For 11 crystals that contain silver we calculated the mean nearest-neighbour distance and Debye temperature with PBEsol in VASP. The values are set out in the following table.

```
crystal,structure,mean nearest-neighbour distance (Å),elastic Debye temperature (K)
TiAl2Ag,I-4m2,2.7485,414
CoAg,WC type,2.6649,324
Mg4AgPd3Sb4,P-43m,2.7242,264
LiAg7,Fm-3m,2.8499,256
Y3AgIr2,P-3m1,2.9539,256
YScAg2,P4/mmm,3.0197,251
Y2TlAg,Heusler,3.1764,215
Cs2ScAgF6,Fm-3m,2.2908,213
CuAg2Se2C3SN3,Cm,1.5416,193
AlAgTe2,Amm2,2.6435,165
K3Ag,Cu3Au type,3.9789,125
```

In this table there is no clear relationship between mean nearest-neighbour distance and Debye temperature. CoAg and AlAgTe2 are almost level on mean nearest-neighbour distance, at 2.6649 Å and 2.6435 Å, yet the Debye temperature is 324 K for the one and 165 K for the other. K3Ag shows the largest mean nearest-neighbour distance in the table, at 3.9789 Å, whilst CuAg2Se2C3SN3 shows the smallest, at 1.5416 Å. The calculations do not indicate which of these crystals can be made. Some have so far been described only on paper.